Formation energy, maximum zone-centre phonon frequency without LO shift and volume per atom in crystals that contain lithium, calculated values

The table lists the formation energy, maximum zone-centre phonon frequency without LO shift and volume per atom of 11 crystals that contain lithium, calculated with PBEsol in VASP.

```
crystal        structure  formation energy (eV/atom)  max. phonon at Γ, no LO shift (cm⁻¹)  volume per atom (Å³)
RbLi4La           P6/mmm                       0.228                                   309                34.860
K5LiSe3            P-62m                      -0.986                                   397                34.536
LiScTe4           P2_1/c                      -0.715                                   289                27.969
LiAlCd2Se4         I-42m                      -0.809                                   352                25.529
RbLiAu2           P4/mmm                      -0.199                                   295                21.730
Li2NbSe2           P-4m2                      -0.570                                   415                20.490
Li6Br3N            Fm-3m                      -1.137                                   644                17.511
LiS             P6_3/mmc                      -0.973                                   454                15.813
LiTlC       half-Heusler                       0.764                                   329                13.980
LiInC12           P6/mmm                       0.057                                  1428                11.275
Li2MgGeO4           C2/m                      -2.232                                   610                 8.807
```

Of the crystals listed, LiInC12 has the highest maximum zone-centre phonon frequency without LO shift, at 1428 cm⁻¹, and LiScTe4 the lowest, at 289 cm⁻¹. The volume per atom mostly falls as the maximum zone-centre phonon frequency without LO shift rises across the table. Compared with RbLiAu2, K5LiSe3 has the higher maximum zone-centre phonon frequency without LO shift (397 cm⁻¹ against 295 cm⁻¹) and still the larger volume per atom (34.536 Å³ against 21.730 Å³). Li2NbSe2 and LiTlC form a further exception: Li2NbSe2 has the higher maximum zone-centre phonon frequency without LO shift (415 cm⁻¹ against 329 cm⁻¹), yet its volume per atom is larger than that of LiTlC (20.490 Å³ against 13.980 Å³).